Mean nearest-neighbour distance, effective electron mass and band gap of crystals that contain sulfur

Mean nearest-neighbour distance, effective electron mass and band gap were calculated for 9 crystals that contain sulfur with r2SCAN+D3(BJ) in VASP and are collected below.

```
crystal            mean nearest-neighbour distance (Å)  electron mass (mₑ)  band gap (eV)
InBi3S6 (R3m)                                   2.7169                0.24            1.2
Ga4In2Se3S3 (Cm)                                2.4064                0.19            1.4
ZnPS3 (C2/m)                                    2.1257                0.33            2.6
Ga3In5Se5S3 (Pm)                                2.4901                0.16            1.1
Sb2S3 (Pnma)                                    2.5064                0.41            1.5
Sn3Se4S2 (P3m1)                                 2.6557                0.37            1.0
Bi3SbTe3SeS2 (Cm)                               2.8690                0.15            0.5
Sr4SeS3 (Pm-3m)                                 3.0368                0.40            2.8
Hg4Se3S (Cm)                                    2.4630                0.34            1.3
```

Mean nearest-neighbour distance versus band gap: no discernible pattern. Range of mean nearest-neighbour distance: from 2.1257 Å for ZnPS3 to 3.0368 Å for Sr4SeS3.